This brief covers 11 crystals that contain niobium. Their formation energy, density and mean nearest-neighbour distance, as listed in the table, were calculated with PBEsol in VASP.

```json
[
  {"crystal": "NbAl10Mo", "structure": "R-3", "formation energy (eV/atom)": -0.247, "density (g/cm³)": 4.07, "mean nearest-neighbour distance (Å)": 2.7111},
  {"crystal": "NbAl2", "structure": "P6_222", "formation energy (eV/atom)": -0.118, "density (g/cm³)": 4.90, "mean nearest-neighbour distance (Å)": 2.7142},
  {"crystal": "TiNbMoSi6", "structure": "P2", "formation energy (eV/atom)": -0.642, "density (g/cm³)": 5.42, "mean nearest-neighbour distance (Å)": 2.5300},
  {"crystal": "HfTi2NbO8", "structure": "Cmmm", "formation energy (eV/atom)": -3.127, "density (g/cm³)": 6.11, "mean nearest-neighbour distance (Å)": 1.9905},
  {"crystal": "ZrHfNb2O8", "structure": "P2", "formation energy (eV/atom)": -3.045, "density (g/cm³)": 6.74, "mean nearest-neighbour distance (Å)": 2.0008},
  {"crystal": "Zr5Nb", "structure": "Pmm2", "formation energy (eV/atom)": 0.062, "density (g/cm³)": 7.09, "mean nearest-neighbour distance (Å)": 2.8999},
  {"crystal": "Ti2Nb2MoN5", "structure": "Cm", "formation energy (eV/atom)": -1.355, "density (g/cm³)": 7.51, "mean nearest-neighbour distance (Å)": 2.1049},
  {"crystal": "ZrHf2NbSi4", "structure": "Pmm2", "formation energy (eV/atom)": -0.531, "density (g/cm³)": 8.04, "mean nearest-neighbour distance (Å)": 2.6561},
  {"crystal": "TaNb7C4N4", "structure": "C2", "formation energy (eV/atom)": -0.828, "density (g/cm³)": 8.87, "mean nearest-neighbour distance (Å)": 2.2200},
  {"crystal": "Hf7NbSi8", "structure": "Pmmm", "formation energy (eV/atom)": -0.520, "density (g/cm³)": 9.67, "mean nearest-neighbour distance (Å)": 2.6847},
  {"crystal": "NbWSiGe", "structure": "Pmm2", "formation energy (eV/atom)": -0.172, "density (g/cm³)": 9.99, "mean nearest-neighbour distance (Å)": 2.5607}
]
```

As a rule, though not without exception, the crystals with a higher formation energy also show a larger mean nearest-neighbour distance. The tendency does not hold for NbWSiGe and Hf7NbSi8. Although NbWSiGe has a higher formation energy (−0.172 eV/atom, against −0.520 eV/atom for Hf7NbSi8), its mean nearest-neighbour distance of 2.5607 Å is smaller than the 2.6847 Å of Hf7NbSi8.